Formation energy, density and mean nearest-neighbour distance of crystals that contain tantalum

For 13 crystals that contain tantalum, the table gives the formation energy, density and mean nearest-neighbour distance. These are calculated values, obtained with SCAN in GPAW. The mean atomic mass is fixed by the composition, so it is given here without any calculation.

\begin{tabular}{lrrrrr}
\hline
crystal & structure & formation energy (eV/atom) & density (g/cm³) & mean nearest-neighbour distance (Å) & mean atomic mass (u) \\
\hline
TiTaW2 & Pmmm & -0.0024 & 15.41 & 2.72 & 149.1 \\
TaVW2 & Pmmm & -0.0559 & 16.12 & 2.72 & 149.9 \\
TaW2Mo & Pmmm & -0.0983 & 16.75 & 2.74 & 161.1 \\
TaMo & CsCl type & -0.2063 & 14.00 & 2.77 & 138.4 \\
TaTe4 & P4/mcc & -0.2543 & 7.79 & 2.86 & 138.3 \\
TaRu & CsCl type & -0.3463 & 15.11 & 2.72 & 141.0 \\
TaRuGe & P-6m2 & -0.4465 & 13.07 & 2.58 & 118.2 \\
TaSe4 & P4/mcc & -0.5214 & 7.32 & 2.57 & 99.4 \\
TaNbC2 & P-6m2 & -0.5420 & 11.21 & 2.23 & 74.5 \\
TaC & rock salt & -0.6402 & 14.58 & 2.22 & 96.5 \\
TiTaRu2 & Heusler & -0.6818 & 11.98 & 2.69 & 107.7 \\
TaAlRu2 & Heusler & -0.9317 & 11.86 & 2.65 & 102.5 \\
TaP & WC type & -0.9624 & 11.29 & 2.52 & 106.0 \\
\hline
\end{tabular}

- Of all the crystals in the table, TaW2Mo has the highest density, 16.75 g/cm³, and TaSe4 the lowest, 7.32 g/cm³.
- In most of the table, the mean atomic mass grows with the density, so that a higher density tends to come with a higher mean atomic mass.
- TaC and TaTe4 go against this. Although TaC has the higher density of the two (14.58 g/cm³ and 7.79 g/cm³), its mean atomic mass of 96.5 u is lower than the 138.3 u of TaTe4.
- The heavier atoms of TaTe4 would raise its density, yet TaTe4 is still less dense than TaC. This follows entirely from the larger volume per atom of TaTe4: 29.46 Å³, against 10.99 Å³ for TaC.
- If we take the 3 crystals that contain tungsten, their density averages 16.09 g/cm³. For the rest of the table the average is 11.82 g/cm³.